Here we have 9 crystals of space group Cmc2_1, and for each one the density, mean nearest-neighbour distance and band gap were calculated with LDA, using VASP 6.6.1.

| crystal | density (g/cm³) | mean nearest-neighbour distance (Å) | band gap (eV) |
|---|---|---|---|
| TiNbMn3Fe | 8.3 | 2.41 | 0.00 |
| LaTaO4 | 8.1 | 2.01 | 3.26 |
| LaSbO4 | 6.8 | 2.03 | 2.43 |
| GaInTe3 | 6.2 | 2.66 | 0.26 |
| MoP2 | 6.1 | 2.26 | 0.00 |
| Ba2YGaTe5 | 5.9 | 2.91 | 0.25 |
| Ba2InSbSe5 | 5.9 | 2.76 | 0.65 |
| MgZrTiO5 | 4.2 | 1.93 | 3.26 |
| Si3GeC2 | 3.8 | 1.98 | 1.07 |

In this table the band gap and the density don't show any clear relation to each other. TiNbMn3Fe comes out with the highest density in the table, 8.3 g/cm³, while Si3GeC2 has the lowest, 3.8 g/cm³.